## Results for crystals of space group P4/nmm: mean nearest-neighbour distance and density

For 13 crystals of space group P4/nmm, the mean nearest-neighbour distance and density were calculated with PBEsol, using CP2K. The results are given in the table below. The mean atomic mass in the table is not a result of the calculations. It follows directly from the formula.

```
crystal	mean nearest-neighbour distance (Å)	density (g/cm³)	mean atomic mass (u)
NbNO5	1.4837	4.04	26.7
NbPO5	1.6102	3.98	29.1
NbAsO5	1.7344	4.49	35.4
RbLiO	2.2963	3.58	36.1
LaOF	2.3798	6.07	58.0
LaFePO	2.2765	6.27	60.4
NbCr2WN2	2.0466	10.62	68.1
CsLiSe	2.9829	4.19	72.9
SrAgSeF	2.6143	6.20	73.4
NiPdGe	2.4052	9.69	79.2
FeAgAs	2.4316	8.79	79.5
KCdSb	3.1662	4.78	91.1
HfGeTe	2.8551	9.85	126.2
```

In most cases, a higher density goes together with a higher mean atomic mass. Compare NbCr2WN2 and KCdSb: the density is higher for NbCr2WN2 (10.62 g/cm³ as opposed to 4.78 g/cm³), yet the mean atomic mass of NbCr2WN2 is lower, at 68.1 u against 91.1 u. The volume per atom explains the result. At 31.674 Å³, the atoms of KCdSb take up more room than those of NbCr2WN2, at 10.652 Å³. Since density is mean atomic mass divided by volume per atom, this makes KCdSb the less dense crystal despite its heavier atoms. The same departure from the tendency is seen for LaOF relative to CsLiSe. LaOF has a higher density, 6.07 g/cm³ as opposed to 4.19 g/cm³. Its mean atomic mass is nevertheless lower, at 58.0 u compared with 72.9 u for CsLiSe. CsLiSe has heavier atoms than LaOF, which on its own would raise its density. Its atoms, however, take up more room: 28.905 Å³ per atom for CsLiSe against 15.852 Å³ for LaOF. Because density is the ratio of mass to volume per atom, the volume difference decides the comparison. The series NbNO5 4.04 g/cm³, NbPO5 3.98 g/cm³, NbAsO5 4.49 g/cm³ differs only in one element, taken further down the same group each time. The density does not follow one direction throughout.